We calculated the band gap on the k-point mesh, formation energy and maximum atomic spin moment of 14 crystals that contain fluorine. The method was PBE+U, and the program was VASP. The results are in the table. Gaps under 0.1 eV are given as zero. No calculation was needed for the mean atomic mass. The formula fixed it. These calculations did not show whether every crystal here can be made. Some exist only on paper.

```
crystal              gap on the k-point mesh (eV)  mean atomic mass (u)  formation energy (eV/atom)  max. spin moment of an atom (μB)
Cs2TlCoF6 (C2/m)                              1.1                    64                       −2.57                              3.25
VTlAg2F7 (Imma)                               0.0                    55                       −2.20                              1.37
CrAg2O2F (C2/m)                               0.6                    53                       −1.51                              2.98
EuInF5 (P2_12_12_1)                           0.4                    52                       −3.39                              6.74
Cs2NiCuF6 (P4/mmm)                            0.0                    50                       −2.41                              1.85
TlNi2F6 (P4_2/mnm)                            0.0                    48                       −2.17                              1.84
Mn2Sn4O9F2 (C2/m)                             0.7                    45                       −2.04                              4.66
Rb2Ni3SnF12 (R-3m)                            3.0                    39                       −2.65                              1.84
RbKFeF4 (P4/mmm)                              3.3                    37                       −2.85                              3.77
KMn2CdF7 (Imma)                               1.9                    36                       −2.85                              4.67
CsFe3F10 (Pma2)                               3.3                    35                       −2.70                              4.43
SrMnCuF7 (C2)                                 0.8                    34                       −2.91                              3.84
Fe3PO4F3 (R3)                                 3.4                    29                       −2.27                              3.75
Li2FeOF3 (P4_1)                               3.1                    20                       −2.70                              4.28
```

- We saw a tendency in the table. Where the mean atomic mass was higher, the band gap on the k-point mesh was mostly smaller.
- Cs2TlCoF6 went against this. Its mean atomic mass was higher than that of TlNi2F6 (64 u against 48 u). Yet its band gap on the k-point mesh was larger: 1.1 eV against 0.0 eV.
- The 4 crystals that contain iron had a mean band gap on the k-point mesh of 3.3 eV. The others averaged 0.8 eV.